For 12 films with (010) faces, minimum direct gap and surface energy were computed with GPAW 26.7.0 at the PBEsol level and are collected below.

```
crystal         crystal structure    film  minimum direct gap (eV)  surface energy (J/m²)
Cd4Te2SeS(010)                 Cm   4.4 Å                     1.98                   0.24
CdPbO2(010)                P2_1/m   4.0 Å                     2.49                   0.49
SnSiO4(010)                P2_1/c   9.1 Å                     1.98                   1.15
LiGaS2(010)                Pna2_1  15.8 Å                     2.89                   0.53
InTe(010)                    C2/m   4.5 Å                     0.95                   0.15
SiC(010)                       Cm   5.9 Å                     0.33                   0.98
ZrHfO4(010)                  Pmmn   7.1 Å                     3.53                   1.16
NbNO(010)                  P2_1/c   7.5 Å                     0.86                   2.92
NaBiS2(010)                  Fdd2   8.7 Å                     0.86                   0.32
TaNbO5(010)                P2_1/m   5.7 Å                     2.50                   0.72
BaGa2As2(010)              P2_1/c  14.8 Å                     0.94                   0.83
MgCd2Te3(010)                Imm2   6.9 Å                     1.80                   0.30
```

Among all entries, NbNO(010) has the highest surface energy at 2.92 J/m², while InTe(010) has the lowest at 0.15 J/m². In this set, minimum direct gap and surface energy appear unrelated. Crystals that contain oxygen (5 in total) have a mean surface energy of 1.29 J/m², against 0.48 J/m² for the others.